The following values of density, mean nearest-neighbour distance and maximum zone-centre phonon frequency without LO shift were obtained by calculation for 9 crystals that contain arsenic. All calculations used PBEsol as implemented in the unnamed code.

| crystal | density (g/cm³) | mean nearest-neighbour distance (Å) | max. phonon at Γ, no LO shift (cm⁻¹) |
|---|---|---|---|
| AlB2AsP2 (P3m1) | 3.54 | 2.0701 | 721 |
| In5As4P (I-4) | 5.44 | 2.5938 | 302 |
| AlIn5As3N3 (P3m1) | 5.89 | 2.2923 | 524 |
| CaSiAs2 (I-42d) | 3.88 | 2.4868 | 411 |
| Pb6As3P (R-3m) | 7.73 | 2.9279 | 175 |
| Mg2AsI (P3m1) | 3.33 | 2.6093 | 342 |
| SrBiAsO6 (P312) | 6.08 | 1.9630 | 638 |
| MgPbAsP (I2_12_12_1) | 5.09 | 2.5785 | 336 |
| Al2GaAs3 (P3m1) | 4.23 | 2.4540 | 369 |

As a tendency, the crystals whose maximum zone-centre phonon frequency without LO shift is higher show a smaller mean nearest-neighbour distance. One departure from this concerns AlB2AsP2 and SrBiAsO6. Although the maximum zone-centre phonon frequency without LO shift of AlB2AsP2 is higher, at 721 cm⁻¹ against 638 cm⁻¹, its mean nearest-neighbour distance is larger, at 2.0701 Å against 1.9630 Å. The mean maximum zone-centre phonon frequency without LO shift is 538 cm⁻¹ among the 3 crystals that contain aluminium and 367 cm⁻¹ among the remainder.